SevenNet 0.13.0 was used with SevenNet-l3i5 to calculate the Debye temperature and maximum zone-centre phonon frequency without LO shift of the 14 crystals that contain chromium tabulated below.

| crystal | structure | elastic Debye temperature (K) | max. phonon at Γ, no LO shift (cm⁻¹) |
|---|---|---|---|
| Cr3NiBi4 | P-3m1 | 166.29 | 181.7 |
| ZrCrAgTe4 | P2/m | 143.70 | 204.2 |
| MnCrS2 | P4/mmm | 370.61 | 248.1 |
| CrNi4 | I4/m | 465.17 | 271.6 |
| Cr6FeNi | Pm-3 | 442.37 | 303.0 |
| Cr2AlAs | P2_1 | 426.58 | 363.3 |
| VCr4CuS8 | F-43m | 382.33 | 368.4 |
| CrWSi4 | C2/m | 473.48 | 452.1 |
| VCr2N3 | R32 | 863.90 | 612.5 |
| CrMoC2 | Pmm2 | 746.80 | 626.5 |
| HfTi4CrN6 | P3m1 | 539.75 | 631.9 |
| CrMoN2 | P-3m1 | 613.80 | 640.7 |
| TiCrN2 | Pmm2 | 782.49 | 668.9 |
| CrMo3C2N2 | P-6m2 | 540.61 | 752.8 |

Of the crystals listed, ZrCrAgTe4 has the lowest Debye temperature (143.70 K) and VCr2N3 the highest (863.90 K). As a rule, though not without exception, a higher maximum zone-centre phonon frequency without LO shift is accompanied by a higher Debye temperature in this set. CrMo3C2N2 and VCr2N3 go against this tendency. The maximum zone-centre phonon frequency without LO shift of CrMo3C2N2 is higher (752.8 cm⁻¹ compared with 612.5 cm⁻¹), but its Debye temperature, at 540.61 K, is lower than the 863.90 K of VCr2N3.